## Films with (010) faces: calculated electron affinity, band gap and ionisation energy

I ran HSE06 calculations in the unnamed plane-wave code for 15 films with (010) faces, and the table gives the electron affinity, band gap and ionisation energy that came out of them. The geometries were fixed in advance by a relaxation with PBE, and these calculations used them as they were.

```
crystal         crystal structure             film  electron affinity (eV)  band gap (eV)  ionisation energy (eV)
CoAuSe2C2(010)                 Pc            5.6 Å                   4.055          0.945                   5.000
Lu2YN3(010)                  Immm            9.6 Å                   2.528          1.126                   3.654
GaIn3N4(010)                   Cm            8.7 Å                   4.539          1.391                   5.930
Ag4GeCS6(010)                  Cm           17.7 Å                   4.524          1.615                   6.139
SiGe(010)                    Amm2  5.9 Å, H-capped                   2.985          2.096                   5.081
YScInN3(010)                 Imm2            9.5 Å                   1.983          2.350                   4.333
HfSnO4(010)                  Cmmm           10.4 Å                   5.273          2.867                   8.140
MgZn2O3(010)                 Imm2           14.7 Å                   3.915          3.193                   7.108
Sc2TaNbO8(010)               Cmmm           10.4 Å                   4.673          3.437                   8.109
Li2TiCoO4(010)               C2/m            5.9 Å                   2.608          3.739                   6.347
Mg3Zn2O5(010)                Immm            8.6 Å                   2.166          3.919                   6.085
Mg2ZnO3(010)                 Immm            8.6 Å                   2.008          3.937                   5.945
TiZnO3(010)                Pna2_1            5.1 Å                   2.982          4.546                   7.528
MgWO4(010)                   P2/c           11.5 Å                   3.165          4.961                   8.127
TiO2(010)                    Pbca            4.6 Å                   4.259          5.006                   9.265
```

As a tendency, the band gap and the ionisation energy rise together in this table. The tendency does not hold for Mg2ZnO3(010) and HfSnO4(010). The band gap of Mg2ZnO3(010) is 3.937 eV and that of HfSnO4(010) is 2.867 eV, but the ionisation energy of Mg2ZnO3(010), 5.945 eV, is lower than the 8.140 eV of HfSnO4(010). The largest band gap in the table belongs to TiO2(010), at 5.006 eV, and the smallest to CoAuSe2C2(010), at 0.945 eV. Averaged over the 9 crystals that contain oxygen, the band gap is 3.956 eV, compared with 1.587 eV for the remaining crystals.